### The density and volume per atom of crystals that contain silicon from calculation

The calculations used r2SCAN+SOC as implemented in the unnamed plane-wave code. They were carried out for 11 crystals that contain silicon. The table gives the resulting density and volume per atom. The mean atomic mass depends only on the formula. It is not an output of the calculations.

| crystal | structure | density (g/cm³) | mean atomic mass (u) | volume per atom (Å³) |
|---|---|---|---|---|
| WSiN2 | P3m1 | 9.592 | 59.98 | 10.4 |
| RuSi | CsCl type | 8.675 | 64.58 | 12.4 |
| CrWSi2Ge2 | Amm2 | 8.945 | 72.88 | 13.5 |
| W2Si3Ge | Amm2 | 10.510 | 87.43 | 13.8 |
| W4SiGe7 | Imm2 | 11.845 | 105.99 | 14.9 |
| CeCo2Si2 | I4/mmm | 6.984 | 62.83 | 14.9 |
| ZrSi2O6 | C222 | 2.635 | 27.04 | 17.0 |
| Si11C | P3m1 | 2.393 | 26.75 | 18.6 |
| HfSiO4 | F-43m | 3.266 | 45.10 | 22.9 |
| Si3Ge4Sn | P-43m | 4.457 | 61.69 | 23.0 |
| Si5Sn3 | Pmm2 | 4.100 | 62.07 | 25.1 |

No crystal in the table exceeds the volume per atom of Si5Sn3, which is 25.1 Å³. None falls below that of WSiN2, which is 10.4 Å³. Where the volume per atom is larger, the density is mostly lower. W4SiGe7 and RuSi go against this tendency. W4SiGe7 has the larger volume per atom, 14.9 Å³ against 12.4 Å³. Yet its density is higher, 11.845 g/cm³ against 8.675 g/cm³. W4SiGe7 has the larger volume per atom of the two. It is nevertheless the denser one. Its atoms are heavier on average: 105.99 u against 64.58 u for RuSi. Density is mean atomic mass over volume per atom. The heavier atoms therefore explain the difference. Split the table into the 4 crystals that contain tungsten and the others. The mean volume per atom is 13.2 Å³ in the first group. It is 19.1 Å³ in the second.